Crystals that contain tin: calculated elastic constant C33, effective hole mass, Young's modulus and elastic constant C12

Calculations with the unnamed code at the r2SCAN level yielded the elastic constant C33, effective hole mass, Young's modulus and elastic constant C12 reported below for 9 crystals that contain tin.

| crystal | C33 (GPa) | hole mass (mₑ) | Young's modulus (GPa) | C12 (GPa) |
|---|---|---|---|---|
| MgSn3C4N8 (R-3m) | 191.01 | 0.543 | 66 | 41.7 |
| Si11Sn (R3) | 210.29 | 0.247 | 152 | 49.8 |
| SnO2 (I4_1/amd) | 214.71 | 3.293 | 150 | 79.2 |
| Si4Ge5Sn (I-4m2) | 134.84 | 0.136 | 136 | 21.6 |
| Si2Ge3Sn (I-4m2) | 126.29 | 0.107 | 126 | 20.8 |
| Sn2PbO4 (P4_2/mbc) | 128.52 | 0.977 | 46 | 51.9 |
| Si13Sn (R3) | 193.47 | 0.215 | 156 | 49.2 |
| Si4GeSn (P3m1) | 173.10 | 0.171 | 134 | 41.2 |
| ZnSnP2 (I-42d) | 114.41 | 0.183 | 109 | 54.0 |

In general, a higher elastic constant C12 goes along with a larger effective hole mass in this set. Not all pairs follow the trend. For ZnSnP2, the elastic constant C12 is higher than for MgSn3C4N8 (54.0 GPa against 41.7 GPa), while the effective hole mass of ZnSnP2 (0.183 mₑ) is smaller than that of MgSn3C4N8 (0.543 mₑ). The 5 crystals that contain silicon have a mean effective hole mass of 0.175 mₑ, while the remaining ones average 1.249 mₑ. Of all entries, SnO2 shows the largest effective hole mass, 3.293 mₑ, and Si2Ge3Sn the smallest, 0.107 mₑ.